Here we look at 13 point defects in crystals that contain sulfur. For each one, the table gives the change in volume per atom and distance to the site's neighbours, calculated with PBE+D3(BJ) using VASP 6.6.1.

```
crystal	crystal structure	defect	change in volume (%)	mean distance to neighbours (Å)
Sb4Se3S3	Pmc2_1	As-doped, cell of 40 atoms	-0.61	2.93
In2SeS	R3m	Br-doped, cell of 32 atoms	1.71	2.88
In4TeSe2S	P3m1	Sn-doped, cell of 32 atoms	0.57	2.78
Hf4TeSe6S	Pm	Cl-doped, cell of 24 atoms	-0.84	2.67
Mo4SeS7	P3m1	3.57% Br	0.71	2.64
MoS2	P6_3/mmc	25% As, +2% biaxial strain in the (0001) plane	0.00	2.60
Ti2WMoS8	P3m1	As-doped, cell of 36 atoms	-0.22	2.55
TiSeS	P3m1	Cl-doped, cell of 36 atoms	0.39	2.51
TiSn2S6	P-3m1	Ta-doped, cell of 36 atoms	-0.07	2.48
NbWSeS3	P3m1	Mo-doped, cell of 24 atoms	-1.12	2.47
Mo2SeS3	R3m	V-doped, cell of 24 atoms	-1.63	2.35
HfSeS	Cm	11.1% N	-1.72	2.04
TaNbS4	P-6m2	N-doped, cell of 24 atoms	-0.99	2.03
```

The largest change in volume per atom belongs to Br-doped In2SeS (1.71 %), and the smallest to HfSeS with 11.1% N (-1.72 %). As a general tendency, the distance to the site's neighbours is larger where the change in volume per atom is larger. The trend is not followed by Mo4SeS7 with 3.57% Br and As-doped Sb4Se3S3. The change in volume per atom of Mo4SeS7 with 3.57% Br is larger (0.71 %, against -0.61 % for As-doped Sb4Se3S3), while the distance to the site's neighbours of Mo4SeS7 with 3.57% Br, at 2.64 Å, is smaller than the 2.93 Å of As-doped Sb4Se3S3.